### Crystals of space group P3m1: maximum zone-centre phonon frequency without LO shift and volume per atom

Here we have 11 crystals of space group P3m1, and the table gives their maximum zone-centre phonon frequency without LO shift and volume per atom as we calculate them with PET-OMAD-S in UPET.

```
crystal     max. phonon at Γ, no LO shift (cm⁻¹)  volume per atom (Å³)
ScInN2                                     573.7                 14.51
CaPb2BiAs                                  120.9                 31.42
Cu2AuBr3                                   201.4                 23.48
Al2InBP4                                   675.3                 19.31
AuBiTe2                                    130.9                 35.77
Ga2In2Sb3P                                 322.6                 29.12
YAl4GaN6                                   817.5                 11.72
Mg3ZnHg2S6                                 385.8                 22.87
Si5Sn                                      473.6                 22.15
TiTaC                                      649.3                 13.19
CaGaSnH                                   1248.5                 19.47
```

- The table shows a clear tendency. Crystals whose volume per atom is larger mostly have a maximum zone-centre phonon frequency without LO shift that is lower.
- Not every pair follows it. CaGaSnH has a volume per atom of 19.47 Å³ and TiTaC one of 13.19 Å³, but the maximum zone-centre phonon frequency without LO shift of CaGaSnH is 1248.5 cm⁻¹, which is higher than the 649.3 cm⁻¹ of TiTaC.
- The volume per atom runs from 11.72 Å³ for YAl4GaN6 up to 35.77 Å³ for AuBiTe2.